Each of the 10 crystals that contain oxygen in the table has its transverse speed of sound, bulk modulus, maximum zone-centre phonon frequency without LO shift and elastic constant C33 listed, as calculated with MACE-MPA-0 in MACE.

| crystal | transverse speed of sound (km/s) | bulk modulus (GPa) | max. phonon at Γ, no LO shift (cm⁻¹) | C33 (GPa) |
|---|---|---|---|---|
| LuScAl2O6 (P3m1) | 3.02 | 80 | 820.00 | 59 |
| Ba3CaN2O (P4/mmm) | 2.17 | 49 | 367.39 | 101 |
| GdYO2 (R3m) | 2.24 | 83 | 335.82 | 127 |
| SrCaCu2O4 (P4/mmm) | 3.51 | 113 | 523.47 | 172 |
| NbGaO4 (I-4m2) | 3.07 | 165 | 621.29 | 194 |
| HfZn2GeO6 (R3) | 3.43 | 165 | 708.82 | 212 |
| Li2TaNbO6 (R-3) | 4.06 | 141 | 882.98 | 250 |
| AlInO3 (R32) | 3.86 | 186 | 654.56 | 277 |
| HfNbO4 (P-42_1m) | 3.14 | 197 | 647.77 | 322 |
| Ce2AlRuO6 (P4/mmm) | 3.01 | 197 | 799.83 | 340 |

Ce2AlRuO6 tops the table in elastic constant C33 with 340 GPa, while LuScAl2O6 comes last with 59 GPa. There is a tendency for the bulk modulus to be higher in crystals whose elastic constant C33 is higher. The tendency does not hold for Li2TaNbO6 and NbGaO4. The elastic constant C33 of Li2TaNbO6 is higher, at 250 GPa against 194 GPa, but its bulk modulus is lower: 141 GPa against 165 GPa. Keep in mind that these calculations say nothing about whether every crystal here can actually be made. Some exist only on paper.